**Results for crystals that contain gallium: mean nearest-neighbour distance, effective electron mass and minimum direct gap**

Here we turn to 18 crystals that contain gallium. Their mean nearest-neighbour distance, effective electron mass and minimum direct gap, as listed in the table, come from calculations with PBEsol performed in VASP. Strictly speaking, the mean atomic mass is not an outcome of the calculations but a consequence of the composition given by the formula.

| crystal | structure | mean nearest-neighbour distance (Å) | electron mass (mₑ) | mean atomic mass (u) | minimum direct gap (eV) |
|---|---|---|---|---|---|
| YGaN2 | I4_1/amd | 2.042 | 0.41 | 46.7 | 1.5 |
| GaPO4 | P3_121 | 1.588 | 0.50 | 27.4 | 4.7 |
| Ga4As2PN | I-4 | 2.152 | 0.06 | 59.2 | 0.4 |
| AlGa2As2P | I-4m2 | 2.412 | 0.08 | 57.9 | 1.3 |
| Al3Ga2Sb4As | Imm2 | 2.606 | 0.06 | 78.2 | 0.5 |
| AlGaIn2O6 | R-3 | 1.959 | 0.23 | 42.2 | 2.0 |
| Ga4Cl7 | R-3m | 2.400 | 0.66 | 47.9 | 3.0 |
| Al2GaBP4 | Pmm2 | 2.241 | 0.42 | 32.3 | 0.7 |
| AlGa2In2N5 | R3m | 1.960 | 0.09 | 46.6 | 0.5 |
| GaC2N | P222_1 | 1.679 | 0.55 | 26.9 | 0.6 |
| AlGa3In4N8 | P-4 | 1.992 | 0.08 | 50.5 | 0.6 |
| MgAlGa3CdS8 | R3m | 2.436 | 0.51 | 45.0 | 1.5 |
| GaBiO3 | Cm | 1.962 | 0.37 | 65.3 | 2.8 |
| ScGa2BN4 | Pm | 1.771 | 0.28 | 31.4 | 2.5 |
| Sc2GaInN4 | Pm | 2.028 | 0.20 | 41.3 | 1.7 |
| La2ScGaO6 | P4/mmm | 2.107 | 0.60 | 48.8 | 2.8 |
| Ga4In2AsP5 | Cm | 2.397 | 0.10 | 61.5 | 0.5 |
| AlGa3InAs4P | Cm | 2.438 | 0.05 | 68.2 | 0.5 |

The largest mean nearest-neighbour distance in the table, 2.606 Å, belongs to Al3Ga2Sb4As, whereas GaPO4 has the smallest, 1.588 Å. Where the mean atomic mass is higher, the mean nearest-neighbour distance is usually larger too. A comparison of GaBiO3 with MgAlGa3CdS8 runs the other way. With 65.3 u against 45.0 u, the mean atomic mass of GaBiO3 is higher, while its mean nearest-neighbour distance, 1.962 Å against 2.436 Å, is smaller.

Not all of these crystals need exist outside of calculation. Results of this kind leave open whether they can be made.